## Computed lattice parameter a and longitudinal speed of sound of crystals of space group F-43m that contain oxygen

The table lists lattice parameter a and longitudinal speed of sound for 11 crystals of space group F-43m that contain oxygen. All values were calculated with SevenNet-0+D3(BJ) in SevenNet.

| crystal | a (Å) | longitudinal speed of sound (km/s) |
|---|---|---|
| TiSiO4 | 7.926 | 8.980 |
| Cd4SiSnO8 | 9.010 | 5.312 |
| BaSrZrTiO6 | 8.160 | 7.082 |
| SrTaSbO6 | 7.909 | 7.087 |
| MgIn4CdO8 | 9.146 | 5.455 |
| SiCO4 | 6.887 | 11.625 |
| TaPbSbO6 | 7.937 | 5.763 |
| MgZnIn4O8 | 8.998 | 5.735 |
| Mg4SiSnO8 | 8.366 | 7.782 |
| MgGa4CdO8 | 8.557 | 6.510 |
| BaSrTiSnO6 | 8.090 | 6.823 |

The highest longitudinal speed of sound in the table belongs to SiCO4, at 11.625 km/s, and the lowest to Cd4SiSnO8, at 5.312 km/s. Crystals with a larger lattice parameter a mostly have a lower longitudinal speed of sound. Mg4SiSnO8 and TaPbSbO6 go against this: Mg4SiSnO8 has the larger lattice parameter a of the two (8.366 Å against 7.937 Å), yet its longitudinal speed of sound is higher, 7.782 km/s against 5.763 km/s.